# Calculated density of states near the Fermi level, surface energy and work function of films that contain hafnium

For 14 films that contain hafnium, the density of states near the Fermi level, surface energy and work function were calculated with PBEsol, using SIESTA. The table collects the results.

| crystal | crystal structure | film | DOS within 0.2 eV of the Fermi level (states/eV per atom) | surface energy (J/m²) | work function (eV) |
|---|---|---|---|---|---|
| ZrHfH4(010) | C2/m | 7.0 Å | 0.33 | 2.14 | 2.258 |
| Hf6C5(110) | C2/m | 4.7 Å | 0.67 | 3.17 | 2.566 |
| Zr2HfTiN2(010) | Amm2 | 11.4 Å | 0.81 | 2.59 | 2.746 |
| HfWN2(11-20) | P-6m2 | 7.3 Å | 0.28 | 1.21 | 2.896 |
| Hf2TiN3(001) | Immm | 14.0 Å | 0.50 | 3.24 | 2.933 |
| HfTiN(010) | Cmmm | 7.5 Å | 0.94 | 2.99 | 3.099 |
| HfNbO4(100) | I-4m2 | 4.0 Å | 0.41 | 0.84 | 3.428 |
| Hf2Ge(101) | I4/mcm | 4.1 Å | 1.10 | 2.23 | 3.579 |
| Hf2In5(100) | P4/mbm | 15.3 Å | 0.71 | 1.42 | 3.620 |
| HfPtGe2(010) | Pmn2_1 | 11.5 Å | 0.53 | 1.53 | 3.625 |
| HfPtSi2(010) | Pmn2_1 | 11.4 Å | 0.36 | 2.09 | 3.642 |
| HfTiSi2(100) | Pmn2_1 | 5.5 Å | 0.53 | 2.19 | 3.783 |
| ZrHf2C3(010) | Immm | 9.3 Å | 0.16 | 2.03 | 3.863 |
| HfMoSi(001) | Pnma | 12.2 Å | 0.53 | 2.77 | 4.047 |

For these crystals, the surface energy and the work function appear unrelated. For the work function, the mean is 3.824 eV over the 3 crystals that contain silicon and 3.147 eV over all others.